### Calculated density of states near the Fermi level and work function of films that contain carbon

For 9 films that contain carbon I calculated the density of states near the Fermi level and work function with LDA, using CP2K, and the following table sets out the results. I should add that the structures themselves were relaxed earlier with r2SCAN, not with the method used for these values.

```json
[
  {"crystal": "Si3C(11-20)", "crystal structure": "P3m1", "film": "10.1 Å", "DOS within 0.2 eV of the Fermi level (states/eV per atom)": 0.14, "work function (eV)": 4.70},
  {"crystal": "TiCrC2(11-20)", "crystal structure": "R-3m", "film": "8.8 Å", "DOS within 0.2 eV of the Fermi level (states/eV per atom)": 0.48, "work function (eV)": 4.51},
  {"crystal": "ZrC(001)", "crystal structure": "rock salt", "film": "9.3 Å", "DOS within 0.2 eV of the Fermi level (states/eV per atom)": 0.18, "work function (eV)": 4.35},
  {"crystal": "ScGa3C3(11-20)", "crystal structure": "P-6m2", "film": "5.1 Å", "DOS within 0.2 eV of the Fermi level (states/eV per atom)": 0.23, "work function (eV)": 4.13},
  {"crystal": "Ti2Mo2CN(010)", "crystal structure": "Imm2", "film": "8.4 Å", "DOS within 0.2 eV of the Fermi level (states/eV per atom)": 0.82, "work function (eV)": 4.12},
  {"crystal": "ZrVC2(11-20)", "crystal structure": "R-3m", "film": "7.8 Å", "DOS within 0.2 eV of the Fermi level (states/eV per atom)": 0.38, "work function (eV)": 3.93},
  {"crystal": "Ti2GaC(10-10)", "crystal structure": "P6_3/mmc", "film": "10.5 Å", "DOS within 0.2 eV of the Fermi level (states/eV per atom)": 0.66, "work function (eV)": 3.77},
  {"crystal": "Sc3CoC4(100)", "crystal structure": "Immm", "film": "6.8 Å", "DOS within 0.2 eV of the Fermi level (states/eV per atom)": 0.76, "work function (eV)": 3.67},
  {"crystal": "ScBC(11-20)", "crystal structure": "P6_3/mmc", "film": "4.4 Å", "DOS within 0.2 eV of the Fermi level (states/eV per atom)": 0.50, "work function (eV)": 3.62}
]
```

The density of states near the Fermi level ranges from 0.14 states/eV per atom for Si3C(11-20) up to 0.82 states/eV per atom for Ti2Mo2CN(010). If I compare two crystals from the table, the one with the higher density of states near the Fermi level more often than not has the smaller work function.

Compare Ti2Mo2CN(010) and ScBC(11-20). The density of states near the Fermi level is 0.82 states/eV per atom for Ti2Mo2CN(010) and 0.50 states/eV per atom for ScBC(11-20), the work function 4.12 eV and 3.62 eV. Here the crystal with the higher density of states near the Fermi level has the larger work function, contrary to the trend. Likewise, TiCrC2(11-20) has a higher density of states near the Fermi level than ScGa3C3(11-20), at 0.48 states/eV per atom compared with 0.23 states/eV per atom, while its work function, 4.51 eV, is larger than that of ScGa3C3(11-20), which is 4.13 eV. Splitting the table into the 3 crystals that contain titanium and the rest, I find mean values of density of states near the Fermi level of 0.65 states/eV per atom and 0.36 states/eV per atom.